### Density of states near the Fermi level, work function, mean nearest-neighbour distance and surface energy for films with (100) faces

Listed below are 12 films with (100) faces with their density of states near the Fermi level, work function, mean nearest-neighbour distance and surface energy, all calculated with PBEsol in GPAW.

\begin{tabular}{lrrrrrr}
\hline
crystal & crystal structure & film & DOS within 0.2 eV of the Fermi level (states/eV per atom) & work function (eV) & mean nearest-neighbour distance (Å) & surface energy (J/m²) \\
\hline
PdSe2(100) & Pa-3 & 6.2 Å & 0.264 & 5.037 & 2.4641 & 0.3 \\
LuCoCuP2(100) & I-4m2 & 3.8 Å & 0.327 & 4.559 & 2.2680 & 1.4 \\
PtGe(100) & Pnma & 11.5 Å & 0.329 & 4.862 & 2.4825 & 1.5 \\
Cu2Sb(100) & P4/nmm & 7.9 Å & 0.366 & 4.764 & 2.5208 & 1.0 \\
YCuAsP(100) & P4/nmm & 7.6 Å & 0.389 & 4.083 & 2.4636 & 1.4 \\
AuBiTe4(100) & P2/m & 11.7 Å & 0.478 & 4.940 & 2.7885 & 0.2 \\
HfTiSi2Ge2(100) & C2 & 8.7 Å & 0.483 & 4.169 & 2.5665 & 1.7 \\
WGe2(100) & I4/mmm & 5.0 Å & 0.502 & 4.782 & 2.5502 & 2.0 \\
NbGa3(100) & I4/mmm & 7.5 Å & 0.537 & 4.485 & 2.6608 & 1.8 \\
CoPtSiGe(100) & Pmn2\_1 & 3.5 Å & 0.632 & 4.719 & 2.3127 & 1.6 \\
Ti3MoN2(100) & Imm2 & 8.3 Å & 0.753 & 3.621 & 2.0099 & 2.1 \\
Hf4ZnAu(100) & C2/m & 5.7 Å & 2.097 & 4.022 & 2.8199 & 2.8 \\
\hline
\end{tabular}

Surface energy and density of states near the Fermi level tend to rise together here: where the surface energy is higher, the density of states near the Fermi level is usually higher too. Consider LuCoCuP2(100) and AuBiTe4(100). Although the surface energy of LuCoCuP2(100) is higher (1.4 J/m² against 0.2 J/m²), its density of states near the Fermi level is lower: 0.327 states/eV per atom against 0.478 states/eV per atom. Values of surface energy range from 0.2 J/m² for AuBiTe4(100) up to 2.8 J/m² for Hf4ZnAu(100).